Band gap, lattice parameter b and lattice parameter c of crystals of space group P-1 that contain sulfur

The band gap, lattice parameter b and lattice parameter c of 6 crystals of space group P-1 that contain sulfur follow. They were calculated with GPAW 26.7.0, using PBEsol. A calculated result says nothing about synthesis. Some of these crystals are known only on paper.

```
crystal     band gap (eV)  b (Å)   c (Å)
Fe2SbAsS2           0.553   5.83  5.8378
Na3Y3Se2S4          1.987   6.90  7.0709
KMoS2               0.874   6.88  7.4752
Pd3PtSe4S4          0.000   5.69  7.6601
PdPt3Se4S4          0.592   5.66  8.1302
Pb8Te6SeS           0.471   8.92  8.9255
```

The band gap does not predict the lattice parameter b here. No clear tendency is visible. Pb8Te6SeS has the largest lattice parameter b in the table, 8.92 Å. PdPt3Se4S4 has the smallest lattice parameter b, 5.66 Å.